For 10 point defects in crystals that contain vanadium, density of states near the Fermi level and maximum atomic spin moment were calculated with r2SCAN using the unnamed plane-wave code. The results are listed below. Structural relaxation was done separately, with PBE, before these runs.

```
crystal    crystal structure                                             defect  DOS within 0.4 eV of the Fermi level (states/eV per atom)  max. spin moment of an atom (μB)
VPt3              Cu3Au type                         Ta-doped, cell of 32 atoms                                                        0.8                              1.79
V5Si3               P6_3/mcm                         Mo-doped, cell of 32 atoms                                                        0.7                              0.80
V2O3                    R-3c                   V interstitial, cell of 41 atoms                                                        0.5                              1.44
TiTaV2C4                P2/c                                             25% Cr                                                        0.4                              1.89
TiVW2O8                 Immm                 Ti-on-W antisite, cell of 36 atoms                                                        0.3                              1.68
V2In2S3O3                 C2                                           11.1% Cl                                                        0.2                              1.51
TiV3O8                    Cm         V vacancy (11-fold site), cell of 35 atoms                                                        0.2                              1.00
VInO3                    R32                                            16.7% F                                                        0.2                              1.83
Ti2VWO8                 Cmm2         Ti vacancy (site 1 of 2), cell of 23 atoms                                                        0.2                              1.25
V3Al3C4O4                 Pm  V vacancy (next to 2 C and 3 O), cell of 27 atoms                                                        0.1                              0.97
```

Ta-doped VPt3 has the highest density of states near the Fermi level, 0.8 states/eV per atom, and the V vacancy in V3Al3C4O4 the lowest, 0.1 states/eV per atom. Across these crystals, maximum atomic spin moment and density of states near the Fermi level vary without a clear connection. The 7 entries that contain oxygen have an average density of states near the Fermi level of 0.2 states/eV per atom, compared with 0.6 states/eV per atom for all other entries.